# Table of calculated band gaps: crystals of space group C2/m that contain sulfur

Using GPAW 26.7.0 with HSE06@PBE, we calculated the band gaps of 13 crystals of space group C2/m that contain sulfur. The table summarizes the values. Structural relaxation was done in advance with PBEsol, and these calculations start from the relaxed structures. The mean atomic mass is taken from the formula of each crystal and was not calculated.

```
crystal	band gap (eV)	mean atomic mass (u)
Pb2TeS	0.84	144
Pb6Te2SeS3	0.70	139
KHgS	1.69	91
CdSn2PbS4	0.75	86
PtSn3Se4S4	0.83	83
Li2LuBiS4	2.61	66
Ca3Nb4Pb3S16	2.32	63
Na2In3AgS6	1.85	58
Rb2GeS3	3.31	57
Na3LuY2S6	3.32	51
AgPS3	2.37	47
LiNbS3	1.31	39
Na6LiAgS4	3.44	32
```

The largest band gap in the table belongs to Na6LiAgS4 (3.44 eV), and the smallest belongs to Pb6Te2SeS3 (0.70 eV). The band gap and the mean atomic mass mostly move in opposite directions. A crystal with a larger band gap usually has a lower mean atomic mass. One exception: Li2LuBiS4 has a larger band gap than LiNbS3 (2.61 eV against 1.31 eV), while the mean atomic mass of Li2LuBiS4 is higher (66 u against 39 u). The mean band gap is 2.87 eV for the 3 crystals that contain sodium, and 1.67 eV for all the others. Although Pb2TeS and PtSn3Se4S4 share almost the same band gap (0.84 eV against 0.83 eV), the mean atomic mass of Pb2TeS is 144 u and that of PtSn3Se4S4 is 83 u.